## Change in volume per atom and maximum gap near the Fermi level of point defects in crystals that contain scandium

All values in the table are calculated. They cover the change in volume per atom and maximum gap near the Fermi level of 17 point defects in crystals that contain scandium and come from r2SCAN runs in VASP.

| crystal | crystal structure | defect | change in volume (%) | max. gap near the Fermi level (eV) |
|---|---|---|---|---|
| Sc3AlN4 | R-3m | Hg-doped, cell of 32 atoms | 3.49 | 0.3 |
| ScIn3N4 | Pm | 25% C | 2.31 | 0.6 |
| ScPtSb | half-Heusler | Ni-doped, cell of 24 atoms | -1.40 | 0.6 |
| Y3Sc4N7 | C2/m | 12.5% Ca | 1.86 | 0.6 |
| ScIn5N6 | R3 | S-doped, cell of 24 atoms | 4.91 | 0.8 |
| YScAl2N4 | P2/m | Ti-doped, cell of 32 atoms | -1.26 | 0.8 |
| Y2Sc5InN8 | C222 | Mg-doped, cell of 32 atoms | -0.22 | 1.0 |
| Y2ScInN4 | R3m | Si-doped, cell of 32 atoms | -0.44 | 1.1 |
| YSc3Al2N6 | Cm | 5.56% C | 1.10 | 1.3 |
| Sc5InN6 | P2/m | Sn-doped, cell of 24 atoms | 0.32 | 1.3 |
| Sc5In2N7 | C2/m | Mg-doped, cell of 28 atoms | -0.50 | 1.4 |
| Sc2InN3 | Immm | 10% Zr | 0.49 | 1.5 |
| Sc2Al2In3N7 | R3m | 4.76% O | 0.32 | 2.0 |
| ScAl2N3 | Cm | 5.56% C | 0.91 | 2.3 |
| ScAl3O6 | R3 | 16.7% N | 2.81 | 3.1 |
| ScNbSi2O8 | I-4m2 | Ge-doped, cell of 36 atoms | 1.41 | 3.3 |
| Sc2TaNbO8 | P2 | Cd-doped, cell of 24 atoms | 2.39 | 4.0 |

The maximum gap near the Fermi level ranges from 0.3 eV for Hg-doped Sc3AlN4 to 4.0 eV for Cd-doped Sc2TaNbO8. Across these crystals, the change in volume per atom shows no clear trend with the maximum gap near the Fermi level.